## Calculated lattice parameters a of crystals of space group P-3m1 that contain tin

Here are the calculated lattice parameters a of 9 crystals of space group P-3m1 that contain tin. Method: GFN1-xTB, run in tblite. Unlike the other columns, the mean atomic mass follows directly from the formula.

| crystal | a (Å) | mean atomic mass (u) |
|---|---|---|
| SiSn5 | 4.4909 | 103.61 |
| GeSn | 4.3166 | 95.67 |
| Ge2Sn | 4.2418 | 87.99 |
| Ge3Sn | 4.2010 | 84.15 |
| SiGeSn | 4.1847 | 73.14 |
| SiSn | 4.1818 | 73.40 |
| Si2Sn | 4.0760 | 58.29 |
| Si3Sn | 4.0523 | 50.74 |
| Si5Sn | 4.0138 | 43.19 |

SiSn5 has the largest lattice parameter a, at 4.4909 Å. Si5Sn has the smallest lattice parameter a, at 4.0138 Å. Crystals with a larger lattice parameter a mostly have a higher mean atomic mass as well. SiGeSn and SiSn break the trend. With 4.1847 Å, the lattice parameter a of SiGeSn is larger than the 4.1818 Å of SiSn. The mean atomic mass of SiGeSn is lower, though: 73.14 u against 73.40 u.